# Survey of lattice parameter a, elastic constant C44 and bulk modulus across crystals of space group Fm-3m

This table gives the lattice parameter a, elastic constant C44 and bulk modulus of 9 crystals of space group Fm-3m. The values are results of calculations with GFN1-xTB in tblite 0.8.0.

\begin{tabular}{lrrr}
\hline
crystal & a (Å) & C44 (GPa) & bulk modulus (GPa) \\
\hline
Ir7Sb & 7.68 & 147.52 & 216.66 \\
Rh7W & 7.73 & 114.59 & 213.40 \\
Rh7Sn & 7.64 & 131.19 & 212.70 \\
Pt7Sn & 8.11 & 9.30 & 205.56 \\
TiRh7 & 7.68 & 123.46 & 181.42 \\
AlPd7 & 7.90 & 32.02 & 140.66 \\
MgAg6Cl8 & 11.00 & 7.39 & 56.41 \\
CdAg6Cl8 & 11.05 & 6.29 & 55.46 \\
ZnAg6Cl8 & 11.04 & 7.75 & 55.28 \\
\hline
\end{tabular}

The bulk modulus and the elastic constant C44 tend to rise together. Where the bulk modulus is higher, the elastic constant C44 is mostly higher too. Rh7W is an exception. Its bulk modulus is higher than that of Rh7Sn (213.40 GPa against 212.70 GPa). Yet its elastic constant C44, 114.59 GPa, is lower than that of Rh7Sn, 131.19 GPa.

The bulk modulus reaches its maximum for Ir7Sb and its minimum for ZnAg6Cl8. The two values are 216.66 GPa and 55.28 GPa. The 3 crystals that contain chlorine have a mean bulk modulus of 55.72 GPa. For the others, the mean is 195.07 GPa.